In this exercise we look at 14 point defects in crystals that contain molybdenum. For each one, the density of states near the Fermi level, distance to the site's neighbours and change in volume per atom were calculated with LDA, using GPAW.

| crystal | crystal structure | defect | DOS within 0.4 eV of the Fermi level (states/eV per atom) | mean distance to neighbours (Å) | change in volume (%) |
|---|---|---|---|---|---|
| TiMo3N4 | P-3m1 | 6.25% B, +2% biaxial strain in the (0001) plane | 0.4 | 2.176 | 0.40 |
| WMo | CsCl type | 25% Pb | 0.9 | 2.746 | 5.09 |
| TiMoSi2 | Pmn2_1 | 25% Zr | 0.6 | 2.669 | 2.68 |
| TaWMo3P5 | P3m1 | 20% Se | 0.5 | 2.567 | 2.54 |
| TaMoC2 | P-6m2 | Mn-doped, cell of 36 atoms | 0.4 | 2.166 | -1.68 |
| BaMoO3 | cubic perovskite | 16.7% N | 0.3 | 1.906 | 0.10 |
| TaMoS4 | P-6m2 | 25% Cl | 0.7 | 2.512 | -0.02 |
| Nb5MoN6 | P-6m2 | 20% Bi | 0.4 | 2.771 | 13.07 |
| WMoB4 | R3m | 6.25% C | 0.3 | 1.676 | -0.69 |
| WMoC2 | P-3m1 | 11.1% In | 0.3 | 2.302 | 1.53 |
| GaMo2C | P6_3/mmc | 25% B, −0.75% biaxial strain in the (0001) plane | 0.6 | 2.126 | 0.22 |
| WMoSi3Ge | P4mm | Re-doped, cell of 24 atoms | 0.2 | 2.608 | -0.29 |
| MoSiC2 | P6_3mc | 25% Nb | 0.4 | 2.048 | 1.31 |
| ZrHfMo4 | F-43m | 25% W | 0.6 | 2.645 | 0.50 |

The distance to the site's neighbours ranges from 1.676 Å for WMoB4 with 6.25% C up to 2.771 Å for Nb5MoN6 with 20% Bi. There is a clear tendency here: where the distance to the site's neighbours is larger, the change in volume per atom is usually larger too. Compare Re-doped WMoSi3Ge and MoSiC2 with 25% Nb. Re-doped WMoSi3Ge has the larger distance to the site's neighbours, 2.608 Å against 2.048 Å. But its change in volume per atom, -0.29 %, is smaller than the 1.31 % of MoSiC2 with 25% Nb. WMo with 25% Pb and Nb5MoN6 with 20% Bi are close in distance to the site's neighbours (2.746 Å and 2.771 Å) and still differ clearly in change in volume per atom (5.09 % and 13.07 %).